## Crystals of two elements compared by density and volume per atom

For 8 crystals of two elements, the density and volume per atom were calculated with PBE in the unnamed code. The results are listed in the table below. The mean atomic mass follows from the formula of each crystal and therefore does not depend on the calculations.

| crystal | structure | mean atomic mass (u) | density (g/cm³) | volume per atom (Å³) |
|---|---|---|---|---|
| Zn2Bi | P6/mmm | 113 | 8.6 | 22.0 |
| CdSe | Imm2 | 96 | 5.3 | 29.7 |
| Hf3H4 | Pmmm | 77 | 9.4 | 13.6 |
| ZnO | Fdd2 | 41 | 6.0 | 11.2 |
| LiP2 | P6_422 | 23 | 2.2 | 17.0 |
| CrB5 | P6/mmm | 18 | 4.3 | 6.8 |
| LiF | P4_3 | 13 | 1.9 | 11.4 |
| B3N2 | P-62m | 12 | 2.3 | 8.9 |

With some exceptions, the crystals with higher mean atomic masses are also those with higher densities. Zn2Bi and Hf3H4 run against this tendency. Although the mean atomic mass of Zn2Bi is higher, 113 u as against 77 u, its density (8.6 g/cm³) is lower than that of Hf3H4 (9.4 g/cm³). Compared with Hf3H4, Zn2Bi has heavier atoms and nevertheless a lower density. This is explained by the volume per atom, which is 22.0 Å³ for Zn2Bi and 13.6 Å³ for Hf3H4. In the ratio of mass to volume, the volume difference dominates. Hf3H4 has the highest density in the table (9.4 g/cm³). The lowest density is found for LiF (1.9 g/cm³).